**Crystals of space group Fm-3m: density, product of resistivity and mean free path and Drude plasma energy**

We calculated the density, product of resistivity and mean free path and Drude plasma energy of 8 crystals of space group Fm-3m with PBE, using VASP 6.6.1. The table collects the results.

```
crystal  density (g/cm³)  resistivity × mean free path (×10⁻¹⁶ Ω m²)  Drude plasma energy (eV)
Au3W               18.60                                        12.9                     3.555
TaFe3              11.30                                        15.8                     3.794
TaIn3               9.48                                         7.9                     4.833
KW3                13.59                                         9.2                     5.229
CoCu3               8.78                                         7.0                     5.903
W3Mo               16.73                                         8.4                     7.225
NbV3                6.96                                         3.9                     7.342
TaNb3              10.52                                         4.1                     8.827
```

Crystals with a larger product of resistivity and mean free path mostly have a higher density too. W3Mo and TaFe3 are one counterexample. The product of resistivity and mean free path of TaFe3 (15.8 ×10⁻¹⁶ Ω m²) is larger than that of W3Mo (8.4 ×10⁻¹⁶ Ω m²), but the density of TaFe3 (11.30 g/cm³) is lower than that of W3Mo (16.73 g/cm³).

Measured volumes are usually slightly smaller than those from PBE, so the densities here are likely slightly too low.